Results: mean nearest-neighbour distance, lattice parameter c, density of states near the Fermi level and density of crystals of space group I422 that contain copper

The table below lists the mean nearest-neighbour distance, lattice parameter c, density of states near the Fermi level and density of 8 crystals of space group I422 that contain copper, all calculated with PBE in GPAW 26.7.0.

| crystal | mean nearest-neighbour distance (Å) | c (Å) | DOS within 0.2 eV of the Fermi level (states/eV per atom) | density (g/cm³) |
|---|---|---|---|---|
| LiIn4Cu | 2.85 | 5.6088 | 0.417 | 6.944 |
| Al4CuRh | 2.57 | 5.0577 | 0.402 | 4.938 |
| In4CuAu | 2.88 | 5.5293 | 0.401 | 9.167 |
| In4CuAg | 2.88 | 5.5663 | 0.412 | 8.033 |
| Al4CuPt | 2.59 | 5.0205 | 0.388 | 6.442 |
| Al4CuRu | 2.57 | 5.1715 | 0.512 | 4.863 |
| In4CuPd | 2.82 | 5.4590 | 0.416 | 8.463 |
| Al4CuIr | 2.57 | 5.0105 | 0.384 | 6.518 |

Of all the entries, In4CuAu comes out with the highest density (9.167 g/cm³) and Al4CuRu with the lowest density (4.863 g/cm³). The density and the mean nearest-neighbour distance go roughly together in this table, in that a higher density usually comes with a larger mean nearest-neighbour distance. Comparing In4CuPd and LiIn4Cu shows an exception. The density is higher for In4CuPd (8.463 g/cm³) than for LiIn4Cu (6.944 g/cm³). The mean nearest-neighbour distance, however, is smaller for In4CuPd (2.82 Å) than for LiIn4Cu (2.85 Å).